**Calculated density and volume per atom for a set of crystals that contain phosphorus**

For 15 crystals that contain phosphorus, density and volume per atom were calculated with PET-OMAD-S in UPET and are tabulated below.

| crystal | structure | density (g/cm³) | volume per atom (Å³) |
|---|---|---|---|
| Al2PN | P4/mmm | 3.298 | 12.5 |
| Sr3SbP | Pmm2 | 3.474 | 39.7 |
| Al3InAs2P2 | C2 | 3.719 | 22.8 |
| Al6Sb2As3P | Cm | 3.763 | 24.3 |
| BaPCl | Cc | 3.799 | 29.7 |
| Al2GaIn4P7 | R3m | 4.095 | 23.2 |
| Al5In2As6P | Cm | 4.197 | 23.9 |
| Ga3Sb2P | P3m1 | 5.241 | 25.5 |
| In5SbAs2P2 | I-4m2 | 5.338 | 28.2 |
| Cu3PSe4 | Pmn2_1 | 5.599 | 19.9 |
| In8Sb6AsP | Imm2 | 5.603 | 32.5 |
| La2PN | P4/mmm | 5.838 | 23.0 |
| ZnHgPI | Pmm2 | 6.292 | 28.0 |
| AgPN2 | I-42d | 6.347 | 10.9 |
| In2SbP | R-3m | 6.663 | 23.8 |

- Sorting by volume per atom reveals no consistent pattern in the density.
- Dividing the mean atomic mass (u) by the volume per atom (Å³) and multiplying by 1.6605 yields the density in g/cm³.
- The volume per atom barely separates Al2GaIn4P7 (23.2 Å³) from La2PN (23.0 Å³), whereas the density does: 4.095 g/cm³ against 5.838 g/cm³.
- Crystals that contain nitrogen (3 in total) average 15.5 Å³ in volume per atom, the others 26.8 Å³.
- Sr3SbP has the largest volume per atom (39.7 Å³), AgPN2 the smallest (10.9 Å³).